Results for crystals of two elements: densities of states near the Fermi level

Listed here are densities of states near the Fermi level for 10 crystals of two elements. They were obtained from calculations with CP2K 2026.2 at the PBE level. The calculations were performed on structures previously relaxed with LDA. Mean atomic masses in the table are derived from the formulae, not from the calculations.

```
crystal  structure  mean atomic mass (u)  DOS within 0.2 eV of the Fermi level (states/eV per atom)
PdPt        P4/nmm                   151                                                      1.846
TaMo4         Fmmm                   113                                                      0.507
HfP      NiAs type                   105                                                      0.473
RhRu2         C2/c                   102                                                      0.832
WB        I4_1/amd                    97                                                      0.298
Co4Ru3        C2/m                    77                                                      1.337
TaO2        rutile                    71                                                      0.388
NiGe          Pnma                    66                                                      0.290
TiSi2         Fddd                    35                                                      0.354
CrB4          Immm                    19                                                      0.100
```

- Crystals with a higher density of states near the Fermi level tend to have a higher mean atomic mass as well, though not in every case.
- A counterexample is Co4Ru3 against HfP: its density of states near the Fermi level is higher (1.337 states/eV per atom against 0.473 states/eV per atom), but its mean atomic mass of 77 u is lower than the 105 u of HfP.
- One more exception is given by TaO2 and WB. Although the density of states near the Fermi level of TaO2 is higher (0.388 states/eV per atom compared with 0.298 states/eV per atom), the mean atomic mass of TaO2 is lower (71 u compared with 97 u).
- Of the crystals listed, PdPt has the highest density of states near the Fermi level, at 1.846 states/eV per atom, and CrB4 the lowest, at 0.100 states/eV per atom.